This table reports calculated effective hole mass and band gap for 9 crystals that contain magnesium. The calculations used revPBE in FLEUR. Geometries were taken from a prior relaxation with PBEsol.

```
crystal            hole mass (mₑ)  band gap (eV)
Mg3Sn2O5 (I4/mmm)            0.91            1.2
Mg4SnN4 (P-43m)              2.41            0.7
Mg2PCl (P-6m2)               0.68            1.4
MgFePbH6 (F-43m)             2.71            0.8
MgCdSn2O6 (R3)               2.23            1.9
MgHgS2 (P-4m2)               0.39            1.3
Mg6P3BrCl2 (R32)             0.67            1.2
Mg4TiN4 (P-43m)              1.33            2.4
Mg4HfN4 (P-43m)              1.24            2.5
```

MgFePbH6 has the largest effective hole mass in the table (2.71 mₑ), and MgHgS2 the smallest effective hole mass (0.39 mₑ). The effective hole mass shows no systematic dependence on the band gap among these crystals.